Values of transverse speed of sound and mean nearest-neighbour distance for 12 crystals of three elements. They were calculated in UPET with PET-MAD-S 1.6+D3(BJ).

| crystal | structure | transverse speed of sound (km/s) | mean nearest-neighbour distance (Å) |
|---|---|---|---|
| Sc5AlN6 | C2/m | 6.3 | 2.169 |
| Sc2InN3 | P-3m1 | 4.8 | 2.247 |
| Al5Sb2P3 | R3m | 3.3 | 2.435 |
| Ga4AsP3 | Pm | 3.3 | 2.358 |
| AlGa2As3 | Cmc2_1 | 2.9 | 2.442 |
| ScInS2 | R-3m | 2.7 | 2.726 |
| Mg3Se2S | P3m1 | 2.5 | 2.499 |
| In2SbP | R3m | 2.1 | 2.631 |
| Rb5KF6 | C2/m | 2.0 | 2.730 |
| In4SbAs3 | P-43m | 2.0 | 2.662 |
| Ba3CaBr8 | Pm-3m | 1.5 | 3.178 |
| Hg2TeSe | R3m | 1.2 | 2.709 |

There is a tendency here. Crystals with a larger mean nearest-neighbour distance usually have a lower transverse speed of sound. Compare ScInS2 with In2SbP. ScInS2 has the larger mean nearest-neighbour distance (2.726 Å against 2.631 Å), but its transverse speed of sound is higher (2.7 km/s against 2.1 km/s). The transverse speed of sound of Sc5AlN6 is 6.3 km/s, the highest here. The transverse speed of sound of Hg2TeSe is 1.2 km/s, the lowest here. Split the table by whether the crystals contain scandium. The 3 that do have a mean transverse speed of sound of 4.6 km/s. The others average 2.3 km/s.